## Volume per atom and density, calculated for crystals that contain sulfur

The table gives volume per atom and density for 7 crystals that contain sulfur, calculated with PBEsol in GPAW. The mean atomic mass column follows directly from each formula.

| crystal | mean atomic mass (u) | volume per atom (Å³) | density (g/cm³) |
|---|---|---|---|
| Cd2Sn2SeS3 (Cm) | 79.67 | 22.4 | 5.90 |
| NaSbS2 (P4/mmm) | 52.22 | 20.9 | 4.15 |
| Li3V3SeS5 (Cm) | 34.41 | 14.8 | 3.87 |
| ScPb2AsS6 (Fm-3m) | 72.66 | 21.9 | 5.50 |
| SnPb2TeS2 (Immm) | 120.80 | 27.3 | 7.36 |
| Li2S3 (Cmc2_1) | 22.01 | 18.2 | 2.01 |
| SnS (wurtzite) | 75.38 | 29.4 | 4.26 |

Mean atomic mass and volume per atom tend to rise together in this table. An exception is Cd2Sn2SeS3. Its mean atomic mass, 79.67 u, is higher than that of SnS, 75.38 u, but its volume per atom, 22.4 Å³, is smaller than the 29.4 Å³ of SnS. At the ends of the volume per atom range stand Li3V3SeS5, with 14.8 Å³, and SnS, with 29.4 Å³.